## Calculated electron affinity, ionisation energy and band gap for films with (110) faces

Listed below are 9 films with (110) faces together with their electron affinity, ionisation energy and band gap. The values come from r2SCAN calculations performed in VASP. All calculations start from structures relaxed with PBE.

```
crystal	crystal structure	film	electron affinity (eV)	ionisation energy (eV)	band gap (eV)
K2SiF6(110)	Fm-3m	8.8 Å	1.077	8.79	7.71
Ba2YTaO6(110)	Fm-3m	12.0 Å	2.541	5.42	2.88
MgSiN2(110)	I-42d	4.9 Å	2.796	5.22	2.42
ZnS(110)	zinc blende	5.8 Å	3.389	6.30	2.91
BN(110)	zinc blende	11.5 Å	3.852	6.92	3.07
AlSb(110)	zinc blende	15.4 Å	4.236	5.07	0.83
CdS(110)	zinc blende	16.7 Å	4.481	6.26	1.78
AlP(110)	zinc blende	9.7 Å	4.630	5.99	1.36
HgSe(110)	zinc blende	19.9 Å	5.352	5.51	0.16
```

Among the crystals listed, K2SiF6(110) has the largest band gap, at 7.71 eV, while HgSe(110) has the smallest, at 0.16 eV. Crystals with a larger electron affinity tend to have a smaller band gap, although the trend is not without exceptions. A case that does not fit is the comparison of BN(110) (electron affinity 3.852 eV, band gap 3.07 eV) with Ba2YTaO6(110) (electron affinity 2.541 eV, band gap 2.88 eV), where the larger electron affinity is accompanied by a larger band gap.